The table below lists the band gap, electron affinity and ionisation energy of 6 films with (001) faces. All values were calculated with PBEsol using SIESTA. The structures used here had previously been relaxed with r2SCAN.

```json
[
  {"crystal": "Ta2O5(001)", "crystal structure": "C2/c", "film": "10.7 Å", "band gap (eV)": 2.874, "electron affinity (eV)": 5.239, "ionisation energy (eV)": 8.113},
  {"crystal": "LuVO4(001)", "crystal structure": "I4_1/a", "film": "8.2 Å", "band gap (eV)": 2.553, "electron affinity (eV)": 4.707, "ionisation energy (eV)": 7.261},
  {"crystal": "AgReO4(001)", "crystal structure": "I4_1/a", "film": "8.5 Å", "band gap (eV)": 1.970, "electron affinity (eV)": 5.134, "ionisation energy (eV)": 7.104},
  {"crystal": "TaInO4(001)", "crystal structure": "P2/c", "film": "10.3 Å", "band gap (eV)": 2.627, "electron affinity (eV)": 4.002, "ionisation energy (eV)": 6.628},
  {"crystal": "Cu2S(001)", "crystal structure": "P4_32_12", "film": "5.2 Å", "band gap (eV)": 1.275, "electron affinity (eV)": 3.424, "ionisation energy (eV)": 4.699},
  {"crystal": "MgZnO2(001)", "crystal structure": "I4_1/amd", "film": "8.5 Å", "band gap (eV)": 1.587, "electron affinity (eV)": 2.803, "ionisation energy (eV)": 4.391}
]
```

A tendency is seen for the ionisation energy to increase with the band gap: crystals with a larger band gap mostly show a higher ionisation energy. An exception is provided by TaInO4(001) and LuVO4(001). The band gap is larger for TaInO4(001), at 2.627 eV compared with 2.553 eV, yet the ionisation energy of TaInO4(001) is lower, at 6.628 eV compared with 7.261 eV. The largest band gap in the table is found for Ta2O5(001) (2.874 eV), and the smallest band gap for Cu2S(001) (1.275 eV).